Calculated basal-plane lattice thermal conductivity at 300 K and lattice parameter a of crystals with the wurtzite structure

Here we look at 11 crystals with the wurtzite structure. Their basal-plane lattice thermal conductivity at 300 K and lattice parameter a were calculated with PET-MAD-S 1.6, using UPET, and are collected in the table.

| crystal | basal-plane lattice thermal conductivity at 300 K (W/(m K)) | a (Å) |
|---|---|---|
| MgO | 83.6 | 3.2957 |
| BN | 677.8 | 2.5424 |
| MgSe | 21.8 | 4.2274 |
| SiGe | 141.3 | 3.9066 |
| CdSe | 7.3 | 4.3392 |
| ZnTe | 24.2 | 4.3090 |
| AlN | 284.5 | 3.1058 |
| ZnSe | 18.8 | 4.0008 |
| BeO | 337.7 | 2.6895 |
| SiC | 491.2 | 3.0790 |
| ZnS | 40.7 | 3.8089 |

If we order the crystals by lattice parameter a, the basal-plane lattice thermal conductivity at 300 K mostly falls along the list. Check ZnTe and ZnSe for yourself. ZnTe has the larger lattice parameter a (4.3090 Å, against 4.0008 Å for ZnSe), yet its basal-plane lattice thermal conductivity at 300 K (24.2 W/(m K)) is higher than that of ZnSe (18.8 W/(m K)). The largest lattice parameter a in the table is that of CdSe, at 4.3392 Å. At the other end stands BN, with 2.5424 Å.